**Calculated change in volume per atom and distance to the site's neighbours of point defects in crystals that contain germanium**

For each of 8 point defects in crystals that contain germanium, the table shows the change in volume per atom and distance to the site's neighbours. These figures were computed with PBE+D3(BJ), using Quantum ESPRESSO.

| crystal | crystal structure | defect | change in volume (%) | mean distance to neighbours (Å) |
|---|---|---|---|---|
| Si7GeC8 | P3m1 | 14.3% Ga | 2.44 | 1.9987 |
| BeGeS3 | R3m | Bi-doped, cell of 35 atoms | 2.34 | 2.6653 |
| KNaGeF6 | F-43m | 16.7% O | 1.98 | 1.8591 |
| Si3Ge3Sn2 | P3m1 | 16.7% As | 1.58 | 2.4733 |
| PbGeO3 | cubic perovskite | 25% Ga | 1.48 | 2.6683 |
| SiGe5Sn2 | P3m1 | 25% In | -0.22 | 2.6038 |
| GaGeTe | R-3m | 25% As | -4.81 | 2.4647 |
| Ge | diamond | 12.5% B | -11.79 | 2.1280 |

Sorted by distance to the site's neighbours, the crystals show no orderly pattern in their changes in volume per atom. With 2.4733 Å and 2.4647 Å, Si3Ge3Sn2 with 16.7% As and GaGeTe with 25% As have almost equal distances to the site's neighbours. Their changes in volume per atom, 1.58 % and -4.81 %, are clearly apart.